## Computed mean nearest-neighbour distance and work function of films with (110) faces

The data set covers 9 films with (110) faces. For each crystal it gives mean nearest-neighbour distance and work function, calculated with PBE using GPAW.

| crystal | crystal structure | film | mean nearest-neighbour distance (Å) | work function (eV) |
|---|---|---|---|---|
| ZrS(110) | – | 8 Å, S at the surface | 2.5263 | 3.003 |
| LuPtBi(110) | half-Heusler | 4.7 Å | 2.7247 | 3.600 |
| LiCdAg2(110) | Heusler | 4.7 Å | 2.8627 | 3.792 |
| InTl(110) | Imma | 5.6 Å | 3.2922 | 3.858 |
| LiAl(110) | Fd-3m | 6.7 Å | 2.7194 | 4.051 |
| ScHfRu2(110) | – | 9 Å, Hf at the surface | 2.7218 | 4.265 |
| Sn(110) | I4_1/amd | 4.2 Å | 2.9532 | 4.378 |
| V(110) | – | 11 Å, V at the surface | 2.5274 | 4.767 |
| W(110) | bcc | 11.3 Å | 2.7040 | 4.781 |

Sorting by work function gives no clear order in mean nearest-neighbour distance. The work function ranges from 3.003 eV for ZrS(110) to 4.781 eV for W(110).